### Elastic constant C44, minimum optical phonon frequency and elastic constant C13 for crystals of space group P4/mmm

Below are elastic constant C44, minimum optical phonon frequency and elastic constant C13 for 10 crystals of space group P4/mmm. The values were computed with r2SCAN, using the unnamed code.

```
crystal    C44 (GPa)  min. optical phonon at Γ (cm⁻¹)  C13 (GPa)
Ti4CN3        194.87                            206.0     130.93
Sc2InN3       150.42                             94.7     126.54
Al4Ni3Rh      129.45                            137.9     158.55
LaYGa2O6      112.51                           −138.6     126.37
Cu2AgRh        99.69                             40.6     157.93
Ba2TiPbO6      91.26                           −310.2      89.24
Y2Sc5GaN8     148.97                           −167.8     119.31
Nb4CN3        107.55                           −110.5     135.50
YInN2         117.75                            119.3     103.56
ZnCdSn2O4      35.68                           −363.2      97.91
```

Crystals with a higher minimum optical phonon frequency mostly have a higher elastic constant C44 as well. Cu2AgRh and Y2Sc5GaN8 depart from this. The minimum optical phonon frequency of Cu2AgRh is higher (40.6 cm⁻¹ against −167.8 cm⁻¹), but its elastic constant C44 is lower (99.69 GPa against 148.97 GPa). Elastic constant C44 ranges from 35.68 GPa for ZnCdSn2O4 to 194.87 GPa for Ti4CN3.

Phonon frequencies are listed with imaginary values shown as negative numbers. Any negative value therefore indicates that the structure is unstable in this form.